# Computed density and volume per atom for a set of crystals of space group P-4m2 that contain fluorine

Calculations with PBEsol in VASP 6.6.1 supply the density and volume per atom of the 14 crystals of space group P-4m2 that contain fluorine shown below. The values of mean atomic mass are taken from the formula of each crystal and were not calculated.

| crystal | mean atomic mass (u) | density (g/cm³) | volume per atom (Å³) |
|---|---|---|---|
| Ba2CdSe2F2 | 83.29 | 5.71 | 24.2 |
| Ba2Hf2N3F3 | 73.07 | 7.97 | 15.2 |
| Y3Ge2F | 71.83 | 5.18 | 23.0 |
| Sr2CdSe2F2 | 69.08 | 5.27 | 21.8 |
| Y3SiGeF | 64.41 | 4.67 | 22.9 |
| Y3Si2F | 56.98 | 4.17 | 22.7 |
| ZrHfN2F2 | 55.95 | 8.27 | 11.2 |
| Ba2Zr2N3F3 | 55.61 | 5.91 | 15.6 |
| Ca2CdSe2F2 | 55.50 | 4.71 | 19.6 |
| Cu2AsF | 55.25 | 6.27 | 14.6 |
| Zr2HF | 50.61 | 5.96 | 14.1 |
| Ba2Na2H3F3 | 38.07 | 4.27 | 14.8 |
| Co2NF | 37.72 | 6.27 | 10.0 |
| Ti3C2F | 31.10 | 4.59 | 11.2 |

At the upper end of the range in volume per atom stands Ba2CdSe2F2, with 24.2 Å³. At the lower end stands Co2NF, with 10.0 Å³. A tendency is apparent: the volume per atom is mostly larger in those crystals where the mean atomic mass is higher. Compare Ba2Hf2N3F3 and Y3Si2F: the mean atomic mass is higher for Ba2Hf2N3F3 (73.07 u against 56.98 u), whereas the volume per atom of Ba2Hf2N3F3 is smaller (15.2 Å³ against 22.7 Å³). This does not follow the tendency. The volume per atom increases at every step of the series Ca2CdSe2F2 19.6 Å³, Sr2CdSe2F2 21.8 Å³, Ba2CdSe2F2 24.2 Å³, in which a single element is replaced by the next one down its group. Y3Si2F and ZrHfN2F2 have nearly the same mean atomic mass (56.98 u and 55.95 u) but clearly different values of volume per atom (22.7 Å³ and 11.2 Å³). The 3 crystals that contain yttrium have a mean volume per atom of 22.9 Å³, while the remaining crystals have a mean of 15.7 Å³. Whether each of these crystals can actually be prepared is not established by such calculations. Some are known only as theoretical structures.